Summary of lattice parameter a and density for crystals of space group P-62m that contain nitrogen

For 8 crystals of space group P-62m that contain nitrogen we calculated the lattice parameter a and density with PBE, running SIESTA, and the results are summarised below.

| crystal | a (Å) | density (g/cm³) |
|---|---|---|
| TaN | 5.24 | 14.0 |
| Ta2NbN3 | 5.24 | 11.9 |
| Lu3Te3N | 7.44 | 8.0 |
| NbN | 5.25 | 7.6 |
| NbV2N3 | 5.04 | 6.4 |
| VN | 4.92 | 5.7 |
| Y3Te3N | 7.54 | 5.5 |
| Sc3Te3N | 7.23 | 5.0 |

Knowing the density of a crystal here says little about its lattice parameter a. In VN 4.92 Å, NbN 5.25 Å, TaN 5.24 Å, where one element moves down its group, the lattice parameter a shows no steady trend. The largest lattice parameter a belongs to Y3Te3N (7.54 Å), the smallest lattice parameter a to VN (4.92 Å). The 3 crystals that contain tellurium have a mean lattice parameter a of 7.40 Å, against 5.14 Å for the rest.